**Mean nearest-neighbour distance, density and maximum zone-centre phonon frequency without LO shift of crystals that contain silicon**

All mean nearest-neighbour distance, density and maximum zone-centre phonon frequency without LO shift values in the following table come from optB88-vdW calculations in CP2K. The table covers 17 crystals that contain silicon.

| crystal | structure | mean nearest-neighbour distance (Å) | density (g/cm³) | max. phonon at Γ, no LO shift (cm⁻¹) |
|---|---|---|---|---|
| WSi2 | I4/mmm | 2.609 | 9.634 | 422.9 |
| PdPtSi2 | P2_1/m | 2.451 | 9.566 | 378.6 |
| HfSiGe | Fdd2 | 2.698 | 8.867 | 317.2 |
| HfSiO4 | Cmmm | 1.857 | 7.345 | 859.9 |
| HfSiC2 | P3m1 | 1.985 | 7.300 | 764.4 |
| NbSi | Cmmm | 2.608 | 6.213 | 382.7 |
| MoSi2 | I4/mmm | 2.606 | 6.107 | 414.1 |
| CrSi2 | P6_222 | 2.477 | 4.987 | 451.5 |
| La2AlSi | Amm2 | 2.905 | 4.986 | 312.3 |
| CdSiAs2 | I-42d | 2.476 | 4.802 | 364.2 |
| ZnSiN2 | P3m1 | 1.790 | 4.668 | 992.3 |
| NiSi2 | fluorite | 2.368 | 4.665 | 303.0 |
| SrSiN2 | P4/nmm | 1.995 | 4.609 | 903.5 |
| SiSn | zinc blende | 2.641 | 4.298 | 334.3 |
| SiGe | zinc blende | 2.433 | 3.771 | 396.0 |
| SiC | zinc blende | 1.895 | 3.175 | 779.4 |
| Si11Ge | Pmm2 | 2.368 | 2.557 | 502.0 |

As a rule, where the maximum zone-centre phonon frequency without LO shift is higher, the mean nearest-neighbour distance is smaller. Among the exceptions I count WSi2 and NiSi2. Here the crystal with the higher maximum zone-centre phonon frequency without LO shift, WSi2 (422.9 cm⁻¹ against 303.0 cm⁻¹), has the larger mean nearest-neighbour distance (2.609 Å against 2.368 Å). Of all entries, ZnSiN2 has the highest maximum zone-centre phonon frequency without LO shift, at 992.3 cm⁻¹, and NiSi2 the lowest, at 303.0 cm⁻¹.